Below are formation energy and maximum zone-centre phonon frequency without LO shift for 7 crystals that contain tantalum. They come from calculations with PBE, carried out in GPAW.

| crystal | structure | formation energy (eV/atom) | max. phonon at Γ, no LO shift (cm⁻¹) |
|---|---|---|---|
| Sc2TaNbN4 | P-6m2 | -1.66 | 667.44 |
| Cs2TaNbS6 | Fm-3m | -0.97 | 432.57 |
| TaC | zinc blende | -0.12 | 623.58 |
| MgTaNbO6 | P4_2nm | -2.78 | 839.07 |
| TaC | rock salt | -0.65 | 544.92 |
| TaNbSb2 | Imm2 | -0.07 | 226.93 |
| CsNaTa2O6 | P4/mmm | -2.48 | 813.56 |

Crystals with a higher maximum zone-centre phonon frequency without LO shift tend to have a lower formation energy, though not in every case. Compare TaC (zinc blende) and Cs2TaNbS6: maximum zone-centre phonon frequency without LO shift 623.58 cm⁻¹ and 432.57 cm⁻¹, formation energy -0.12 eV/atom and -0.97 eV/atom. Here the crystal with the higher maximum zone-centre phonon frequency without LO shift has the higher formation energy, against the trend. TaNbSb2 has the highest formation energy here, at -0.07 eV/atom, and MgTaNbO6 the lowest, at -2.78 eV/atom.